## Calculated density and bulk modulus of crystals of space group Imm2 that contain carbon

Below are calculated values for 13 crystals of space group Imm2 that contain carbon. The table gives the density and bulk modulus, computed with PET-OMat-S in UPET. The formula alone gives the mean atomic mass. No calculation was needed for it.

| crystal | density (g/cm³) | bulk modulus (GPa) | mean atomic mass (u) |
|---|---|---|---|
| Hf2TiCN2 | 10.86 | 245.3 | 74.15 |
| GePb3C2 | 8.54 | 60.0 | 119.71 |
| Ta2Nb2MoC5 | 10.47 | 301.3 | 70.37 |
| Si4GeC | 3.15 | 101.2 | 32.83 |
| Sc3CoB2C2 | 4.16 | 154.4 | 29.93 |
| ZrHf4C2N3 | 11.94 | 240.9 | 87.12 |
| TaNbCrC3 | 9.39 | 267.5 | 60.31 |
| TaNbWC3 | 12.35 | 310.1 | 82.29 |
| NbW3C4 | 13.26 | 350.2 | 86.56 |
| Hf3Nb2C2N3 | 11.18 | 259.3 | 78.73 |
| Si2Ge4Sn3C | 5.12 | 62.2 | 71.48 |
| Ti2Mo2CN | 6.86 | 184.1 | 52.28 |
| TaNbMoC3 | 10.16 | 301.3 | 67.64 |

Of all crystals in the table, NbW3C4 has the highest bulk modulus and GePb3C2 the lowest. As a tendency, the density is higher in crystals whose bulk modulus is higher. Compare TaNbMoC3 with ZrHf4C2N3. The bulk modulus is 301.3 GPa for TaNbMoC3 and 240.9 GPa for ZrHf4C2N3. The density is 10.16 g/cm³ for TaNbMoC3 and 11.94 g/cm³ for ZrHf4C2N3, so it is lower for the crystal with the higher bulk modulus. The series TaNbCrC3 267.5 GPa, TaNbMoC3 301.3 GPa, TaNbWC3 310.1 GPa replaces one element by the next one down its group. The bulk modulus increases at every step. The mean bulk modulus is 74.5 GPa for the 3 crystals that contain germanium, and 261.4 GPa for the others.